The following table covers 17 crystals of three elements. The static permittivity and effective electron mass given there were calculated in the unnamed plane-wave code with r2SCAN.

```json
[
  {"crystal": "In2CdTe4", "structure": "I-4", "static relative permittivity": 11.34, "electron mass (mₑ)": 0.13},
  {"crystal": "Ag3IBr2", "structure": "P-3m1", "static relative permittivity": 14.14, "electron mass (mₑ)": 0.21},
  {"crystal": "GaAlN2", "structure": "P-4m2", "static relative permittivity": 8.86, "electron mass (mₑ)": 0.26},
  {"crystal": "Si5PbN8", "structure": "R-3m", "static relative permittivity": 15.71, "electron mass (mₑ)": 0.30},
  {"crystal": "In2TeS4", "structure": "I4/m", "static relative permittivity": 17.24, "electron mass (mₑ)": 0.32},
  {"crystal": "Ge3Se4O2", "structure": "P1", "static relative permittivity": 10.42, "electron mass (mₑ)": 0.39},
  {"crystal": "Ca2ZnO3", "structure": "P-3m1", "static relative permittivity": 22.16, "electron mass (mₑ)": 0.40},
  {"crystal": "Zr2SN2", "structure": "P6_3/mmc", "static relative permittivity": 21.72, "electron mass (mₑ)": 0.43},
  {"crystal": "Li8S3O", "structure": "Pm-3m", "static relative permittivity": 10.58, "electron mass (mₑ)": 0.46},
  {"crystal": "LaGaO3", "structure": "R-3c", "static relative permittivity": 30.75, "electron mass (mₑ)": 0.48},
  {"crystal": "ZrSi5N8", "structure": "R-3m", "static relative permittivity": 22.76, "electron mass (mₑ)": 0.51},
  {"crystal": "Al2TeS2", "structure": "I4_1md", "static relative permittivity": 7.33, "electron mass (mₑ)": 0.52},
  {"crystal": "SiPN3", "structure": "Amm2", "static relative permittivity": 8.57, "electron mass (mₑ)": 0.53},
  {"crystal": "BiIO", "structure": "Pnma", "static relative permittivity": 26.93, "electron mass (mₑ)": 0.53},
  {"crystal": "Tl2SiF6", "structure": "Fm-3m", "static relative permittivity": 12.21, "electron mass (mₑ)": 0.54},
  {"crystal": "ZrZnO3", "structure": "R-3", "static relative permittivity": 21.69, "electron mass (mₑ)": 1.98},
  {"crystal": "MgHfO3", "structure": "R-3", "static relative permittivity": 13.86, "electron mass (mₑ)": 2.13}
]
```

At 30.75, the static permittivity of LaGaO3 is the highest in the table. That of Al2TeS2, at 7.33, is the lowest. As far as this table shows, the effective electron mass gives no clear indication of the static permittivity. For Al2TeS2 and BiIO, the effective electron mass hardly differs (0.52 mₑ against 0.53 mₑ), while the static permittivity differs clearly (7.33 against 26.93).